Minimum direct gap, formation energy and volume per atom calculated for crystals that contain carbon

The 10 crystals that contain carbon in the table below were treated with PBEsol in VASP, and their calculated minimum direct gap, formation energy and volume per atom are listed. Unlike the other columns, the mean atomic mass is obtained from the formula rather than from the calculations.

```
crystal            minimum direct gap (eV)  mean atomic mass (u)  formation energy (eV/atom)  volume per atom (Å³)
HfC (zinc blende)                      0.2                 95.25                     -0.2928                  15.6
HfSi2C3 (I-4m2)                        0.2                 45.12                     -0.0530                  12.0
Al8C4S3O (R3m)                         0.3                 23.50                     -0.6132                  14.8
ScAl2CNO (R-3m)                        0.8                 23.49                     -1.6777                  11.1
LiCuB2C2 (P-3m1)                       1.0                 19.35                     -0.0581                   7.7
B2CS (I-42d)                           1.2                 16.42                     -0.2415                   8.7
ScH3C3O6 (R3m)                         3.4                 13.85                     -1.4024                   8.5
NaSrCO3F (P-6m2)                       3.6                 27.09                     -2.3844                  15.3
KSeCN (Pbcm)                           3.6                 36.02                     -0.2902                  22.1
CsAlC2O6 (R-3)                         4.8                 27.99                     -2.0246                  13.0
```

Crystals with a larger volume per atom generally have a higher mean atomic mass as well. NaSrCO3F and HfSi2C3 depart from this pattern: with 15.3 Å³ against 12.0 Å³, NaSrCO3F has the larger volume per atom, yet its mean atomic mass of 27.09 u is lower than the 45.12 u found for HfSi2C3. HfC and NaSrCO3F are almost indistinguishable in volume per atom (15.6 Å³ against 15.3 Å³), yet their mean atomic mass differs substantially, being 95.25 u for HfC and 27.09 u for NaSrCO3F. Values of the volume per atom range from 7.7 Å³ for LiCuB2C2 to 22.1 Å³ for KSeCN.